## Data set: bulk modulus, longitudinal speed of sound and density of crystals of two elements

This data set lists the bulk modulus, longitudinal speed of sound and density of 14 crystals of two elements. All values were calculated with EAM in LAMMPS 22 Jul 2025.

| crystal | bulk modulus (GPa) | longitudinal speed of sound (km/s) | density (g/cm³) |
|---|---|---|---|
| Al3Co (R-3m) | 79 | 5.5 | 4.13 |
| CoAg2 (I4/mmm) | 131 | 4.4 | 10.01 |
| FeAg3 (Cu3Au type) | 132 | 4.4 | 9.85 |
| Ti3Mo (Fm-3m) | 133 | 5.9 | 5.79 |
| Fe4Ni3 (R-3m) | 137 | 4.9 | 8.36 |
| Ni3Pd2 (C2/m) | 150 | 4.5 | 10.16 |
| Co3Ag (P-6m2) | 155 | 4.9 | 9.24 |
| TiAu8 (I4/mmm) | 156 | 3.3 | 17.39 |
| Fe2Co5 (C2/m) | 160 | 5.1 | 8.59 |
| Co9Ag (Amm2) | 175 | 5.3 | 8.98 |
| CuPd3 (Pmmm) | 179 | 4.7 | 11.25 |
| Fe3Co (Immm) | 181 | 5.9 | 8.15 |
| Ta3Mo (P4/mmm) | 204 | 4.5 | 15.33 |
| CoMo2 (I4/mcm) | 252 | 6.6 | 9.70 |

Sorting the table by density shows that the longitudinal speed of sound is mostly lower where the density is higher, though not in every case. The trend does not hold for CoMo2 and Fe4Ni3. Although CoMo2 has the higher density of the two (9.70 g/cm³ versus 8.36 g/cm³), its longitudinal speed of sound of 6.6 km/s is higher than that of Fe4Ni3 (4.9 km/s). Across the set, density ranges from 4.13 g/cm³ for Al3Co to 17.39 g/cm³ for TiAu8.